Work function, band gap and surface energy: results for films with (11-20) faces

Below are 10 films with (11-20) faces with their work function, band gap and surface energy. We computed them with PBEsol, using VASP.

```
crystal,crystal structure,film,work function (eV),band gap (eV),surface energy (J/m²)
Pt2Te2SeS(11-20),P3m1,5.8 Å,5.1,0.00,0.87
Ca2N(11-20),R-3m,10.7 Å,2.4,0.00,0.89
BaPdAs(11-20),P-6m2,10.8 Å,3.4,0.00,0.90
SrAlGeH(11-20),P3m1,6.4 Å,4.1,0.00,1.03
TiCuO2(11-20),R-3m,7.3 Å,3.2,0.00,1.11
In2NiAgPd(11-20),P3m1,8.7 Å,4.4,0.00,1.11
Ag3Au(11-20),R-3m,5.7 Å,4.5,0.00,1.19
Ti2SeS(11-20),P-6m2,6.6 Å,3.9,0.00,1.23
Ta2AsP(11-20),P-6m2,10.0 Å,4.3,0.00,2.58
HfTaN2(11-20),P-6m2,4.5 Å,4.0,0.00,2.72
```

Sorted by surface energy, the crystals show no clear pattern in work function. Across the table, the surface energy ranges from 0.87 J/m² for Pt2Te2SeS(11-20) to 2.72 J/m² for HfTaN2(11-20).